Calculated transverse speed of sound, volume per atom, estimated Vickers hardness and Poisson's ratio of crystals that contain tin

Below are the transverse speed of sound, volume per atom, estimated Vickers hardness and Poisson's ratio of 10 crystals that contain tin, each obtained from a PET-OMat-S calculation in UPET 0.3.1.

| crystal | transverse speed of sound (km/s) | volume per atom (Å³) | estimated Vickers hardness (GPa) | Poisson's ratio |
|---|---|---|---|---|
| Si2Ge7Sn3 (Cm) | 2.64 | 26.17 | 5.12 | 0.23 |
| Si5Sn3 (Amm2) | 2.92 | 25.68 | 5.17 | 0.26 |
| SiGe7Sn2 (Imm2) | 2.67 | 25.89 | 5.33 | 0.22 |
| Si4Ge7Sn3 (R3m) | 2.80 | 25.22 | 5.44 | 0.24 |
| Si5Ge8Sn3 (Cm) | 2.95 | 24.62 | 5.98 | 0.23 |
| Si2Ge2Sn (R3m) | 3.06 | 24.72 | 6.08 | 0.22 |
| Si4SnC (Cm) | 3.44 | 19.78 | 6.09 | 0.27 |
| Si4GeSn (Imm2) | 3.52 | 23.20 | 6.76 | 0.24 |
| Sn3N4 (P31c) | 2.90 | 17.38 | 7.16 | 0.32 |
| SiSn3C4 (P-43m) | 4.06 | 14.71 | 15.14 | 0.21 |

Range of the Poisson's ratio: from 0.21 for SiSn3C4 to 0.32 for Sn3N4. No clear relation between the volume per atom and the Poisson's ratio is seen in this table. Of the listed crystals, 6 contain germanium. Their mean Poisson's ratio is 0.23, against 0.27 for the remainder.